## Films with (0001) faces compared by ionisation energy, minimum direct gap and electron affinity

For 14 films with (0001) faces, the table gives the ionisation energy, minimum direct gap and electron affinity as calculated with PBE in CP2K 2026.2. We use crystal structures that were previously relaxed with PBEsol.

```
crystal	crystal structure	film	ionisation energy (eV)	minimum direct gap (eV)	electron affinity (eV)
GeO2(0001)	P3_221	7.6 Å	8.19	2.8	5.44
SnO2(0001)	P3_221	8.3 Å	7.30	1.9	5.42
Sn3N4(0001)	P6_3/m	3.4 Å	6.28	1.3	5.06
SiO2(0001)	P3_221	5.5 Å	8.33	3.8	4.59
Si15P2N18(0001)	–	7 Å, P at the surface	5.94	1.7	4.49
RbMo3Te3(0001)	P6_3/m	4.6 Å	4.47	0.2	4.28
Ga2O3(0001)	R-3c	11.2 Å	6.96	2.8	4.15
Si3N4(0001)	–	7 Å, N at the surface	5.98	2.1	4.03
GaInO3(0001)	R-3	4.7 Å	5.33	1.4	3.96
AlGa3O6(0001)	–	9 Å, Al at the surface	6.98	3.1	3.87
LiNbO3(0001)	R-3	14.2 Å	6.91	4.0	2.92
Sr3GaN3(0001)	P6_3/m	5.4 Å	3.27	0.9	2.38
MgTiO3(0001)	R-3	18.5 Å	5.90	3.6	2.31
Li3Bi(0001)	P6_3/mmc	8.5 Å	3.01	1.0	2.11
```

In most cases, the crystal with the higher ionisation energy also has the larger electron affinity. Compared with Si15P2N18(0001), AlGa3O6(0001) has a higher ionisation energy (6.98 eV against 5.94 eV) but a smaller electron affinity (3.87 eV against 4.49 eV), contrary to the trend. LiNbO3(0001) and RbMo3Te3(0001) form a further counterexample. Although LiNbO3(0001) has the higher ionisation energy (6.91 eV versus 4.47 eV), it has a smaller electron affinity, with 2.92 eV against 4.28 eV for RbMo3Te3(0001). Si15P2N18(0001) and MgTiO3(0001) have nearly the same ionisation energy (5.94 eV and 5.90 eV), but their electron affinity differs clearly (4.49 eV against 2.31 eV).